We look at 8 crystals with the half-Heusler structure. The table gives their Debye temperature, lattice parameter a, minimum optical phonon frequency and Young's modulus. The values were calculated in UPET with PET-OMat-S.

\begin{tabular}{lrrrr}
\hline
crystal & elastic Debye temperature (K) & a (Å) & min. optical phonon at Γ (cm⁻¹) & Young's modulus (GPa) \\
\hline
TaIrSi & 312.7 & 5.952 & 193.6 & 200.15 \\
TiPdGe & 357.1 & 5.959 & 202.6 & 146.15 \\
NbFeSb & 409.5 & 5.961 & 204.7 & 220.25 \\
TaIrGe & 255.5 & 6.024 & 177.8 & 149.38 \\
HfVSi & 173.2 & 6.112 & 153.3 & 39.78 \\
TaIrSn & 276.7 & 6.229 & 155.3 & 183.47 \\
LiHgAs & 203.6 & 6.394 & 106.2 & 54.61 \\
DyPtBi & 214.3 & 6.739 & 109.8 & 113.79 \\
\hline
\end{tabular}

NbFeSb has the highest Debye temperature in the table, 409.5 K. The lowest Debye temperature belongs to HfVSi, with 173.2 K. There is a trend. A higher Debye temperature tends to go with a higher minimum optical phonon frequency. TaIrSn has a higher Debye temperature than TaIrGe (276.7 K against 255.5 K). Yet its minimum optical phonon frequency is lower: 155.3 cm⁻¹ against 177.8 cm⁻¹. The series TaIrSi 312.7 K, TaIrGe 255.5 K, TaIrSn 276.7 K changes one element down a group. The Debye temperature changes direction along the way.